## Table of net spin moment per atom and density of states near the Fermi level for films that contain oxygen

The table lists the net spin moment per atom and density of states near the Fermi level of 6 films that contain oxygen. All values were calculated with WC in SIESTA 5.4.2. Structure relaxation was done with PBE prior to the calculations listed here.

```
crystal,crystal structure,film,net moment per atom (μB),DOS within 0.2 eV of the Fermi level (states/eV per atom)
V2O3(0001),R-3c,7.2 Å,0.67,0.54
VMnO4(100),Pmn2_1,7.2 Å,0.66,0.19
VWO4(010),Cmmm,3.4 Å,0.43,0.70
TiCrO4(010),Cmmm,13.0 Å,0.33,0.29
TiRuO4(010),Cmmm,13.3 Å,0.16,0.59
TiNbO4(100),I-4m2,7.8 Å,0.00,0.23
```

V2O3(0001) has the largest net spin moment per atom in the table, 0.67 μB. TiNbO4(100) has the smallest net spin moment per atom, 0.00 μB. Knowing the density of states near the Fermi level of a crystal here does not help predict its net spin moment per atom. Of the crystals listed, 3 contain vanadium. On average their net spin moment per atom is 0.59 μB. The other crystals average 0.16 μB.